The values below were calculated, not measured. They cover band gap, effective hole mass and volume per atom for 17 crystals of three elements and were obtained with HSE06+D3 in VASP.

| crystal | structure | band gap (eV) | hole mass (mₑ) | volume per atom (Å³) |
|---|---|---|---|---|
| CuCN | P6mm | 2.959 | 2.0 | 18.0 |
| InSbS | Pm | 1.484 | 1.1 | 31.4 |
| PtSn3S8 | P-3m1 | 2.396 | 0.7 | 22.1 |
| MgH6C2 | P2_1/c | 4.880 | 1.9 | 8.3 |
| CSO | R3m | 6.185 | 4.1 | 22.9 |
| Ga2SnI6 | R3 | 2.674 | 1.1 | 42.9 |
| AuCN | P6mm | 2.448 | 1.6 | 18.4 |
| AgCN | P6mm | 3.357 | 1.3 | 20.1 |
| La2Te2S | R-3m | 1.699 | 1.1 | 35.6 |
| InSbS | C2/m | 1.533 | 0.7 | 30.6 |
| InBiS3 | R3m | 1.860 | 0.8 | 24.4 |
| Ba3PbO4 | Amm2 | 2.710 | 0.4 | 20.2 |
| SeCO | R3m | 5.303 | 2.8 | 25.6 |
| PbH3F | Pnma | 5.629 | 1.7 | 16.4 |
| H6SeC8 | P2_1 | 3.243 | 3.4 | 11.1 |
| AlSbCl6 | C2/m | 4.558 | 2.4 | 32.2 |
| BaPb3O4 | Pm | 2.915 | 0.9 | 19.5 |

A tendency showed between effective hole mass and band gap: the two mostly rose together. The comparison of InSbS (Pm) with Ba3PbO4 ran the other way. With 1.1 mₑ against 0.4 mₑ, InSbS (Pm) had the larger effective hole mass, yet its band gap of 1.484 eV was smaller than the 2.710 eV of Ba3PbO4. Averaged over the 7 crystals that contain carbon, the effective hole mass was 2.4 mₑ. For the rest it was 1.1 mₑ. The effective hole mass ranged from 0.4 mₑ for Ba3PbO4 to 4.1 mₑ for CSO. Down the group (CuCN 2.0 mₑ, AgCN 1.3 mₑ, AuCN 1.6 mₑ), the effective hole mass went up at some steps and down at others.